## Computed minimum direct gap, transverse speed of sound and elastic constant C44 of crystals that contain chlorine

The table below lists the minimum direct gap, transverse speed of sound and elastic constant C44 of 6 crystals that contain chlorine, calculated with r2SCAN+D3(BJ) in GPAW.

```
crystal         structure  minimum direct gap (eV)  transverse speed of sound (km/s)  C44 (GPa)
CsCl            rock salt                      5.6                              1.37       2.73
AgCl            rock salt                      3.6                              1.21       4.32
RbCl            rock salt                      5.6                              1.75       4.44
CsPbCl3  cubic perovskite                      2.3                              1.62       5.41
KCl             rock salt                      6.0                              2.32       6.12
CsCl            CsCl type                      5.9                              1.76      11.39
```

Of all the crystals here, KCl has the largest minimum direct gap (6.0 eV), while CsPbCl3 has the smallest (2.3 eV). Looking down the columns, the crystals with the larger minimum direct gap usually also have the higher transverse speed of sound. Compare CsCl (rock salt) and CsPbCl3: the minimum direct gap is larger for CsCl (rock salt) (5.6 eV, against 2.3 eV), but the transverse speed of sound is lower (1.37 km/s, against 1.62 km/s). KCl and CsCl (CsCl type) have nearly the same minimum direct gap (6.0 eV and 5.9 eV), but clearly different transverse speeds of sound: 2.32 km/s against 1.76 km/s.